## Calculated defect formation energy, outward shift of the neighbours and maximum shift of a host atom of tantalum vacancies in crystals that contain carbon

This table covers 15 tantalum vacancies in crystals that contain carbon. The columns give defect formation energy, outward shift of the neighbours and maximum shift of a host atom, calculated with SevenNet-l3i5 in SevenNet.

| crystal | crystal structure | defect | defect formation energy (eV) | mean outward shift of neighbours (Å) | max. shift of a host atom (Å) |
|---|---|---|---|---|---|
| TaNb2SiC4 | P3m1 | Ta vacancy, cell of 31 atoms | 4.117 | 0.08 | 0.3 |
| TaNbCN | Pmm2 | Ta vacancy (next to 4 C and 2 N), cell of 31 atoms | 3.189 | 0.16 | 0.3 |
| Ta2NbCN2 | Pm | Ta vacancy (3-fold site), cell of 35 atoms | 4.044 | 0.16 | 0.2 |
| TiTaC2 | Pmm2 | Ta vacancy, cell of 31 atoms | 4.392 | 0.15 | 0.2 |
| TaWC2 | Pmm2 | Ta vacancy, cell of 31 atoms | 3.953 | 0.11 | 0.2 |
| TaMoCN | P3m1 | Ta vacancy, cell of 35 atoms | 1.591 | 0.12 | 0.2 |
| ZrTa2C3 | P2/m | Ta vacancy (site 1 of 3), cell of 23 atoms | 5.062 | 0.11 | 0.2 |
| Hf2TaC3 | I4/mmm | Ta vacancy, cell of 29 atoms | 5.762 | 0.14 | 0.2 |
| Ta3CN2 | Pmm2 | Ta vacancy (site 3 of 4), cell of 23 atoms | 4.378 | 0.10 | 0.1 |
| ZrTa5C6 | P-3m1 | Ta vacancy (site 1 of 3), cell of 47 atoms | 4.962 | 0.08 | 0.1 |
| TaNbC2 | R-3m | Ta vacancy, cell of 27 atoms | 4.066 | 0.08 | 0.1 |
| Ta2C | CdI2 type | Ta vacancy, cell of 26 atoms | 3.559 | 0.08 | 0.1 |
| Ta3Nb2C5 | R-3m | Ta vacancy (site 2 of 2), cell of 39 atoms | 4.269 | 0.07 | 0.1 |
| TiTaAlC | P-3m1 | Ta vacancy, cell of 31 atoms | 3.192 | 0.06 | 0.1 |
| Ta3AlC2 | P6_3/mmc | Ta vacancy (3-fold site), cell of 47 atoms | 3.130 | 0.05 | 0.1 |

A larger outward shift of the neighbours mostly goes with a larger maximum shift of a host atom. The Ta vacancy in Ta2NbCN2 and the Ta vacancy in TaNb2SiC4 break the trend. The outward shift of the neighbours is larger for the Ta vacancy in Ta2NbCN2 (0.16 Å) than for the Ta vacancy in TaNb2SiC4 (0.08 Å). The maximum shift of a host atom is smaller for the Ta vacancy in Ta2NbCN2 (0.2 Å) than for the Ta vacancy in TaNb2SiC4 (0.3 Å). All defects are neutral. Energies refer to exchange of atoms with the pure elements.